Here are calculated values for 11 crystals that contain antimony, covering effective electron mass and volume per atom, obtained with LDA using SIESTA.

```
crystal                electron mass (mₑ)  volume per atom (Å³)
AlGa2Sb2As (P3m1)                   0.052                 26.20
AlGa2SbAs2 (I-4m2)                  0.035                 24.34
SnSb2O6 (R3)                        1.457                 14.58
Al2Ga2SbP3 (Pm)                     0.151                 21.95
TaSn2SbO6 (Pmm2)                    0.535                 15.06
AlGaSbP (Pm)                        0.092                 24.01
SrCdSbF (P4/nmm)                    0.189                 21.60
AlGaSbAs (I2_12_12_1)               0.125                 25.36
Rb2NbSbO6 (Fm-3m)                   0.331                 12.88
GeSb2Te2Se2 (R3m)                   0.116                 27.29
Na3Sb (P6_3/mmc)                    0.075                 27.38
```

Na3Sb has the largest volume per atom in the table at 27.38 Å³, while Rb2NbSbO6 has the smallest at 12.88 Å³. There is a general tendency for the volume per atom to be smaller where the effective electron mass is larger, with some exceptions. The trend breaks for GeSb2Te2Se2 relative to AlGa2SbAs2, where a larger effective electron mass (0.116 mₑ rather than 0.035 mₑ) comes with a volume per atom that is larger, namely 27.29 Å³ rather than 24.34 Å³.